Computed minimum direct gaps across crystals that contain caesium

For 9 crystals that contain caesium, the minimum direct gaps were calculated with HSE06@PBE using GPAW. The results are given below. All structures were relaxed with r2SCAN before these calculations. Unlike the other columns, the mean atomic mass follows directly from the formula.

```
crystal   structure  minimum direct gap (eV)  mean atomic mass (u)
CsCl      CsCl type                    6.493                    84
CsBr      CsCl type                    5.527                   106
CsI       CsCl type                    4.781                   130
CsIO3           R3m                    4.185                    62
CsICl2         R-3m                    3.603                    83
Cs2HfI6       Fm-3m                    3.307                   134
CsLiS      P6_3/mmc                    3.253                    57
CsAu      CsCl type                    1.794                   165
Cs3AuGe4       Pmmn                    1.418                   111
```

CsCl shows the largest minimum direct gap, 6.493 eV, while Cs3AuGe4 shows the smallest minimum direct gap, 1.418 eV. Within this set, the mean atomic mass does not follow the minimum direct gap in any clear way. Down one group of the periodic table, the series CsCl 6.493 eV, CsBr 5.527 eV, CsI 4.781 eV shows a minimum direct gap that falls step by step.